Calculated volume per atom, formation energy and maximum atomic spin moment of crystals that contain phosphorus

Using PBE as implemented in VASP, we computed the volume per atom, formation energy and maximum atomic spin moment of 16 crystals that contain phosphorus. The table below summarizes these values. The column for mean atomic mass is derived from each formula and does not depend on the calculations.

| crystal | volume per atom (Å³) | mean atomic mass (u) | formation energy (eV/atom) | max. spin moment of an atom (μB) |
|---|---|---|---|---|
| EuPd2AsP (P4mm) | 18.74 | 94 | -0.831 | 6.5 |
| MnPd3Rh3P4 (Amm2) | 14.27 | 73 | -0.528 | 3.8 |
| Fe2P (P-62m) | 11.11 | 48 | -0.473 | 2.2 |
| CrAs2P2 (P2_1/c) | 17.65 | 53 | -0.089 | 2.1 |
| BaFe2P3 (P-1) | 19.94 | 57 | -0.424 | 2.0 |
| Cr2W2P3N (P3m1) | 12.66 | 72 | -0.271 | 1.9 |
| La2Co2Pt4P3 (I4_1/amd) | 17.47 | 115 | -0.924 | 1.2 |
| VFe2P2 (Pbcm) | 11.34 | 45 | -0.548 | 0.9 |
| Co5NiP3 (Amm2) | 10.75 | 50 | -0.509 | 0.7 |
| Ni2PBr (R3m) | 18.43 | 57 | -0.051 | 0.4 |
| CrB3P (P2_1/c) | 9.13 | 23 | -0.044 | 0.0 |
| TaCoP (Pnma) | 12.73 | 90 | -0.834 | 0.0 |
| Ti3Ni5P4 (Pm) | 12.18 | 47 | -0.931 | 0.0 |
| Cr5B2P (I4/mcm) | 9.89 | 39 | -0.480 | 0.0 |
| Zr2Ni12P7 (P-6) | 11.95 | 53 | -0.751 | 0.0 |
| Zr4Fe4Si5P2 (I4/mmm) | 14.07 | 53 | -0.781 | 0.0 |

Of all the entries, BaFe2P3 reaches the largest volume per atom, 19.94 Å³, whereas CrB3P shows the smallest, 9.13 Å³. There is a broad tendency for the volume per atom to be larger in crystals whose mean atomic mass is higher. The trend does not hold for Cr2W2P3N and CrAs2P2. Although the mean atomic mass of Cr2W2P3N, 72 u, is higher than that of CrAs2P2, 53 u, its volume per atom is smaller, at 12.66 Å³ against 17.65 Å³. Whether all of these crystals can be made is not something these calculations reveal, and some of them have so far existed only on paper.